Table entries give the volume per atom, band gap and density for 9 crystals that contain yttrium. These values come from r2SCAN+rVV10 calculations carried out in the unnamed code. The mean atomic mass is determined by the formula and does not depend on the calculations.

| crystal | structure | mean atomic mass (u) | volume per atom (Å³) | band gap (eV) | density (g/cm³) |
|---|---|---|---|---|---|
| YPbAsI2 | P-6m2 | 125 | 45.0 | 0.97 | 4.609 |
| Y2Ga8Co | P4/mmm | 72 | 17.5 | 0.00 | 6.848 |
| Y2SeO2 | I4/mmm | 58 | 17.4 | 2.63 | 5.506 |
| Y2InN3 | P4/mmm | 56 | 14.0 | 0.61 | 6.635 |
| Y5Sc3In4N12 | I-4m2 | 50 | 13.2 | 0.86 | 6.348 |
| Y2O3 | P-3m1 | 45 | 13.4 | 4.66 | 5.593 |
| SrYFe2O5 | P4/mmm | 41 | 12.1 | 0.00 | 5.625 |
| Y2SiSnO7 | Cm | 40 | 14.1 | 4.38 | 4.661 |
| YVO4 | I4_1/a | 34 | 11.7 | 3.16 | 4.827 |

Crystals with a higher density tend to have a smaller band gap. Y2O3 and YPbAsI2 run against this tendency. Y2O3 has the higher density (5.593 g/cm³ against 4.609 g/cm³), yet its band gap is larger (4.66 eV against 0.97 eV). The density ranges from 4.609 g/cm³ for YPbAsI2 to 6.848 g/cm³ for Y2Ga8Co.